Calculated maximum shift of a host atom and defect formation energy for point defects in crystals that contain arsenic

The table lists the maximum shift of a host atom and defect formation energy of 12 point defects in crystals that contain arsenic, calculated with PBEsol in VASP.

\begin{tabular}{lrrrr}
\hline
crystal & crystal structure & defect & max. shift of a host atom (Å) & defect formation energy (eV) \\
\hline
Ga5InAs6 & P31m & In-on-Ga antisite (site 2 of 2), cell of 36 atoms & 0.15 & 0.458 \\
Ga2AsN & P3m1 & Ga vacancy (3-fold site), cell of 35 atoms & 0.48 & 0.900 \\
LiCoAs & P4/nmm & Co vacancy, cell of 23 atoms & 0.18 & 1.021 \\
Ga2Rh5As & Pbam & Rh vacancy (next to 2 As, 4 Ga and 8 Rh), cell of 31 atoms & 0.10 & 1.259 \\
As & R-3m & He interstitial, cell of 33 atoms & 0.17 & 1.408 \\
Ga2InAs3 & Pm & As-on-Ga antisite (site 1 of 4), cell of 24 atoms & 0.18 & 1.703 \\
In3Sb2As & I-4m2 & Sb interstitial, cell of 31 atoms & 1.51 & 1.977 \\
KHgAs & P6\_3/mmc & K vacancy, cell of 23 atoms & 0.11 & 2.229 \\
CaSbAsO6 & P312 & Cu interstitial, cell of 28 atoms & 0.18 & 2.942 \\
Al2Ga3AsP4 & Cm & Ga-on-P antisite (site 3 of 4), cell of 30 atoms & 0.13 & 3.321 \\
Al5In2As7 & I-4m2 & Al-on-As antisite (site 4 of 4), cell of 28 atoms & 0.10 & 3.533 \\
Al5As3P2 & Imm2 & As vacancy (site 2 of 2), cell of 29 atoms & 0.43 & 3.927 \\
\hline
\end{tabular}

The table reveals no clear link between the defect formation energy and the maximum shift of a host atom. The defects are neutral, and their energies refer to atoms exchanged with the pure elements.